### Aluminium-doped crystals, calculated maximum atomic spin moment and maximum gap near the Fermi level

Calculated values of maximum atomic spin moment and maximum gap near the Fermi level are given below for 12 aluminium-doped crystals. All calculations used PBE and were run in VASP 6.6.1.

| crystal | crystal structure | defect | max. spin moment of an atom (μB) | max. gap near the Fermi level (eV) |
|---|---|---|---|---|
| Si2PbN4 | I-42d | Al-doped, cell of 28 atoms | 0.061 | 0.959 |
| MgTiB2O6 | R-3 | Al-doped, cell of 40 atoms | 0.067 | 2.737 |
| ZnCdGeSnO6 | R3 | Al-doped, cell of 40 atoms | 0.073 | 1.583 |
| In4SiGe3O14 | R-3m | Al-doped, cell of 44 atoms | 0.086 | 1.204 |
| Mg2SiSnN4 | C2 | Al-doped, cell of 32 atoms | 0.133 | 2.210 |
| BaGeF6 | R-3m | Al-doped, +1.6% biaxial strain in the (0001) plane, cell of 32 atoms | 0.133 | 5.550 |
| CdSnF6 | R-3 | Al-doped, cell of 32 atoms | 0.142 | 3.799 |
| Si3Ge2O10 | C2 | Al-doped, cell of 30 atoms | 0.158 | 4.357 |
| ZrHfO4 | I-4m2 | Al-doped, cell of 30 atoms | 0.165 | 3.776 |
| SiGeO4 | I-4 | Al-doped, +2.25% biaxial strain in the (001) plane, cell of 24 atoms | 0.174 | 4.345 |
| HfSnSe2S2 | C2 | Al-doped, cell of 30 atoms | 0.263 | 0.639 |
| ZrNiF6 | Fm-3m | Al-doped, cell of 32 atoms | 1.511 | 1.259 |

The largest maximum atomic spin moment belongs to Al-doped ZrNiF6 (1.511 μB) and the smallest to Al-doped Si2PbN4 (0.061 μB). For this set of crystals, knowing the maximum gap near the Fermi level gives little guide to the maximum atomic spin moment. Averaged over the 3 crystals that contain fluorine, the maximum atomic spin moment is 0.595 μB. For the others the mean is 0.131 μB.